### Transverse speed of sound, Young's modulus and Poisson's ratio across crystals that contain lithium

So what we're looking at is transverse speed of sound, Young's modulus and Poisson's ratio for 9 crystals that contain lithium, all calculated with PBE in the unnamed code.

```
crystal	structure	transverse speed of sound (km/s)	Young's modulus (GPa)	Poisson's ratio
Na5Li2AgO4	C2/m	2.23	37.6	0.3464
LiCuO2	C2/m	3.00	100.7	0.2885
LiTaO3	R3c	3.37	200.7	0.2225
Rb2LiAu3	P-3m1	1.13	20.6	0.2907
Na3LiH8Cl4O4	C2/m	2.53	28.4	0.2721
Li2TaNbO6	P4/m	4.24	242.5	0.2246
Li4GeCS6	Cm	2.24	27.4	0.3196
Li4Mg3Bi	Im-3m	2.45	46.2	0.2260
LiInTeSe	P3m1	1.53	34.3	0.3343
```

Now compare transverse speed of sound with Young's modulus: crystals with a higher transverse speed of sound mostly have a higher Young's modulus too. Against the trend, Na3LiH8Cl4O4 has a higher transverse speed of sound than Na5Li2AgO4, 2.53 km/s against 2.23 km/s, and a Young's modulus that is lower, 28.4 GPa against 37.6 GPa. There is another exception in Li4GeCS6 and LiInTeSe. Of the two, Li4GeCS6 has the higher transverse speed of sound, 2.24 km/s against 1.53 km/s, yet its Young's modulus is lower than that of LiInTeSe: 27.4 GPa compared with 34.3 GPa. Among these crystals, Li2TaNbO6 has the highest Young's modulus, 242.5 GPa, while Rb2LiAu3 has the lowest, 20.6 GPa.